### Band gaps of crystals that contain lanthanum

This entry covers 16 crystals that contain lanthanum. Their band gaps were calculated with LDA, using CP2K. The crystal structures had been relaxed with r2SCAN before these calculations. The mean atomic mass is not a calculated result. It follows from the formula.

```
crystal    structure  band gap (eV)  mean atomic mass (u)
La2YCd3        P-3m1           0.00                   117
CsLaAs          Imm2           0.00                   116
La2BiO2       I4/mmm           0.00                   104
LaPb2BiO6        R-3           1.53                    86
LaCu5         P6/mmm           0.00                    76
LaCo5         P6/mmm           0.00                    72
La2NiO4       I4/mmm           0.00                    57
LaCO            C2/m           2.94                    56
La2NiSnO6     P4/mmm           0.00                    55
La2ZnNiO6        R-3           0.91                    50
LaAl2BiO6     P4/nbm           2.73                    50
La2TiNiO6      Fm-3m           0.76                    48
LaVO4       I4_1/amd           2.90                    42
KLaTiO4       P4/nmm           2.34                    41
LaYSc2O6      P4/mmm           2.44                    41
LaYAl2O6        Imm2           3.98                    38
```

A similar mean atomic mass does not mean a similar band gap. LaCO has 56 u and 2.94 eV, while La2NiSnO6 has 55 u and 0.00 eV. In this table, the band gap tends to be smaller where the mean atomic mass is higher.

LaPb2BiO6 and La2NiSnO6 do not fit the tendency. The mean atomic mass is 86 u for LaPb2BiO6 and 55 u for La2NiSnO6. The band gap is 1.53 eV for LaPb2BiO6 and 0.00 eV for La2NiSnO6, so the band gap of LaPb2BiO6 is larger. LaCO and La2TiNiO6 form a further exception. LaCO has the higher mean atomic mass, 56 u against 48 u, yet its band gap is larger, 2.94 eV against 0.76 eV.

These results do not settle whether each crystal can be made. Some are purely theoretical.